**Crystals of space group P-3m1: volume per atom and density**

For 15 crystals of space group P-3m1, the volume per atom and density were calculated with PBEsol using VASP 6.6.1. The results are given in the table. The mean atomic mass in the table is determined by the composition alone and is not an output of the calculations.

```
crystal       mean atomic mass (u)  volume per atom (Å³)  density (g/cm³)
CrMo2N3                      47.65                 9.185            8.615
TiSnO4                       38.43                26.496            2.408
Zn2PbSe2S                    87.99                20.404            7.161
Cu5Pt                        85.47                12.208           11.626
TaW2N3                       98.44                10.167           16.078
Ta4V6SiSn                    98.02                14.985           10.862
TaWN2                        98.20                10.285           15.855
La2NbCrGe6                   85.85                19.115            7.458
Ag2Au3Pt4Sn3                161.92                17.399           15.454
TlIr2Ge2                    146.82                17.984           13.556
Mg3Pd2                       57.15                18.472            5.138
Ti2MnFe9N3                   46.35                10.108            7.615
Hf4Ta2CN5                    96.49                11.148           14.373
Cs4CuRhC4                    74.61                27.849            4.449
SnPb2SeS2                   112.70                25.877            7.232
```

Among the listed crystals, the volume per atom is largest for Cs4CuRhC4 (27.849 Å³) and smallest for CrMo2N3 (9.185 Å³). In general, the density is lower where the volume per atom is larger.

Compared with Ti2MnFe9N3, Ag2Au3Pt4Sn3 has a larger volume per atom (17.399 Å³ against 10.108 Å³) and nevertheless a higher density (15.454 g/cm³ against 7.615 g/cm³). Since density is mean atomic mass over volume per atom, Ag2Au3Pt4Sn3 is denser than Ti2MnFe9N3 despite its larger volume per atom: its atoms are heavier on average (161.92 u against 46.35 u). Likewise, the volume per atom of Hf4Ta2CN5 (11.148 Å³) is larger than that of CrMo2N3 (9.185 Å³), while the density of Hf4Ta2CN5 (14.373 g/cm³) is higher than that of CrMo2N3 (8.615 g/cm³). The mean atomic mass is 96.49 u for Hf4Ta2CN5 and 47.65 u for CrMo2N3. This difference outweighs the larger volume per atom of Hf4Ta2CN5, which is therefore the denser of the two. With volume per atom values of 10.285 Å³ and 10.108 Å³, TaWN2 and Ti2MnFe9N3 are nearly identical in this respect, yet their density values, 15.855 g/cm³ and 7.615 g/cm³, differ clearly. The mean volume per atom is 10.179 Å³ over the 5 entries that contain nitrogen and 20.079 Å³ over all other entries.

These results do not show that every listed crystal can be prepared. Some of the structures are hypothetical.